The table lists 10 crystals of space group Cmmm that contain palladium. For each, it gives the density, transverse speed of sound, shear modulus and lattice parameter c. All values were calculated with EAM in LAMMPS 22 Jul 2025.

\begin{tabular}{lrrrr}
\hline
crystal & density (g/cm³) & transverse speed of sound (km/s) & shear modulus (GPa) & c (Å) \\
\hline
Fe2Ni2PdPt3 & 14.94 & 1.912 & 54.6 & 3.77 \\
Fe9Pd2Pt & 10.14 & 2.094 & 44.5 & 3.67 \\
Fe2Ni9Pd & 9.07 & 2.744 & 68.3 & 3.57 \\
Fe4Co3Pd & 8.94 & 2.714 & 65.9 & 2.87 \\
AuPd3 & 14.03 & 1.712 & 41.1 & 2.79 \\
FeCoPd2 & 10.28 & 2.384 & 58.4 & 2.68 \\
CoNiPd2 & 10.43 & 2.324 & 56.3 & 2.68 \\
Fe2PdPt & 13.22 & 2.097 & 58.1 & 2.66 \\
Co3Pd & 9.57 & 2.475 & 58.6 & 2.61 \\
Co2NiPd & 9.61 & 2.470 & 58.7 & 2.60 \\
\hline
\end{tabular}

Among these crystals, Fe2Ni9Pd has the highest shear modulus. AuPd3 has the lowest one. There is a trend here. Where the transverse speed of sound is higher, the shear modulus is mostly higher as well. Fe9Pd2Pt and Fe2Ni2PdPt3 break this trend. Fe9Pd2Pt has the higher transverse speed of sound of the two, 2.094 km/s against 1.912 km/s. Yet its shear modulus is lower: 44.5 GPa against 54.6 GPa. Compare Fe9Pd2Pt with Fe2PdPt. The transverse speed of sound is almost equal, 2.094 km/s against 2.097 km/s. The shear modulus is not: 44.5 GPa against 58.1 GPa.